The table lists the electron affinity, band gap and ionisation energy of 12 sheets that contain selenium, calculated with PBE+D3 in GPAW. The crystal structures had been relaxed beforehand with a different method, PBE+D3(BJ).

| crystal | form | electron affinity (eV) | band gap (eV) | ionisation energy (eV) |
|---|---|---|---|---|
| GaSe | single layer | 3.52 | 2.076 | 5.593 |
| Ga2SeS | 4 layers | 3.64 | 1.487 | 5.123 |
| ZnSe | 2 layers | 3.74 | 2.024 | 5.765 |
| Sb2Se3 | 2 layers | 4.02 | 0.762 | 4.779 |
| As2Se3 | 2 layers | 4.15 | 0.760 | 4.910 |
| GaIn2Se3 | 2 layers | 4.22 | 1.137 | 5.356 |
| InCuP2Se6 | single layer | 4.39 | 0.606 | 4.995 |
| BiSb3Te5Se | 2 layers | 4.40 | 0.355 | 4.755 |
| BiSbTeSe2 | 2 layers | 4.51 | 0.551 | 5.059 |
| InSe | parallel, Se over a hollow | 4.57 | 1.057 | 5.630 |
| SnSe2 | turned 180°, Se over Se | 5.11 | 0.657 | 5.763 |
| Bi2Se3 | 3 layers | 5.11 | 0.376 | 5.487 |

The largest band gap in the table belongs to GaSe, at 2.076 eV, and the smallest to BiSb3Te5Se, at 0.355 eV. In general, the band gap is smaller where the electron affinity is larger. The tendency does not hold for SnSe2 and BiSb3Te5Se. Although SnSe2 has a larger electron affinity, 5.11 eV against 4.40 eV, its band gap of 0.657 eV is larger than the 0.355 eV of BiSb3Te5Se.